Films that contain aluminium: calculated ionisation energy, minimum direct gap and surface energy

The table below lists the ionisation energy, minimum direct gap and surface energy of 12 films that contain aluminium. I calculated all values with r2SCAN+D3(BJ)-ATM in the unnamed plane-wave code.

```
crystal	crystal structure	film	ionisation energy (eV)	minimum direct gap (eV)	surface energy (J/m²)
Al2O3(100)	C2/m	11.6 Å	7.2	5.5	0.95
TaAlO4(001)	C2/m	18.4 Å	7.2	4.4	1.06
SrAlGaSe4(100)	P4/nbm	11.5 Å	6.3	2.7	0.36
ZnAlPS(11-20)	R3m	5.7 Å	5.9	1.5	0.96
Al6As5P(10-10)	P31m	6.0 Å	5.8	1.7	0.96
ZnAlNO(100)	Pca2_1	8.2 Å	5.7	2.3	1.87
AlGa3As2P2(010)	Cm	5.9 Å	5.5	0.8	1.01
AlCuSe2(110)	I-42d	10.0 Å	5.5	1.7	0.60
Al2GaInN4(100)	I-4	11.4 Å	5.0	0.8	3.04
Al3InBAs5(11-20)	R3m	5.9 Å	4.8	0.3	0.71
AlGaCu2O4(11-20)	P-3m1	7.4 Å	4.7	1.2	1.50
Sc3AlN4(11-20)	R-3m	4.6 Å	3.4	0.3	3.41
```

As a tendency, the minimum direct gap and the ionisation energy rise together in this table. Compare ZnAlNO(100) with ZnAlPS(11-20). Although ZnAlNO(100) has the larger minimum direct gap, 2.3 eV against 1.5 eV, its ionisation energy of 5.7 eV is lower than that of ZnAlPS(11-20), 5.9 eV. If I take the 3 crystals that contain nitrogen, their ionisation energies average 4.7 eV. For the rest of the table the average is 5.9 eV.